Crystals that contain silicon compared by mean nearest-neighbour distance, formation energy and density

Calculations with PET-OMAD-S in UPET 0.3.1 supplied the mean nearest-neighbour distance, formation energy and density shown for the 12 crystals that contain silicon in this table. Unlike the other columns, the mean atomic mass comes from the formula alone and not from the calculations.

| crystal | structure | mean atomic mass (u) | mean nearest-neighbour distance (Å) | formation energy (eV/atom) | density (g/cm³) |
|---|---|---|---|---|---|
| Be2Si | antifluorite | 15.4 | 2.279 | 0.2193 | 2.101 |
| SiGeSn4P8 | Pm | 58.8 | 2.386 | 0.1970 | 3.943 |
| SiGe5 | Imm2 | 65.2 | 2.417 | 0.0057 | 4.871 |
| Si3Ge2SnC2 | Cm | 46.5 | 2.071 | 0.1941 | 4.893 |
| Cd2SiSnAs4 | Ama2 | 83.9 | 2.448 | −0.0612 | 5.373 |
| TiTaSi4 | Amm2 | 56.9 | 2.500 | −0.5451 | 6.638 |
| SiGePbC | P3m1 | 80.0 | 2.215 | 0.6740 | 6.741 |
| Zr2Ru3MoSi3 | Amm2 | 74.0 | 2.511 | −0.8008 | 8.232 |
| BaPtSi | P2_13 | 120.2 | 2.622 | −0.9608 | 8.232 |
| W3Si4Ge2 | Fmm2 | 89.9 | 2.603 | −0.2861 | 10.750 |
| Hf4Ta5VSi6 | P3 | 114.9 | 2.606 | −0.6858 | 11.726 |
| TaW2Si3 | Cm | 105.5 | 2.528 | −0.3187 | 11.942 |

On the whole, the density follows the mean atomic mass. Where the mean atomic mass is higher, the density is usually higher too. Among the crystals that break the pattern are SiGeSn4P8 and Si3Ge2SnC2, where a higher mean atomic mass for SiGeSn4P8 (58.8 u against 46.5 u) goes with a lower density (3.943 g/cm³ against 4.893 g/cm³). The lower density of SiGeSn4P8 follows from its atoms taking up more room than those of Si3Ge2SnC2, 24.765 Å³ against 15.792 Å³ per atom, which outweighs their greater mass. The same pattern is broken again by SiGe5 and TiTaSi4. Here SiGe5 shows the higher mean atomic mass (65.2 u, while TiTaSi4 has 56.9 u), and still the density of SiGe5, 4.871 g/cm³, is lower than the 6.638 g/cm³ of TiTaSi4. The atoms of SiGe5 are heavier than those of TiTaSi4, yet SiGe5 is less dense. The explanation is the volume per atom, which is 22.231 Å³ for SiGe5 and only 14.223 Å³ for TiTaSi4.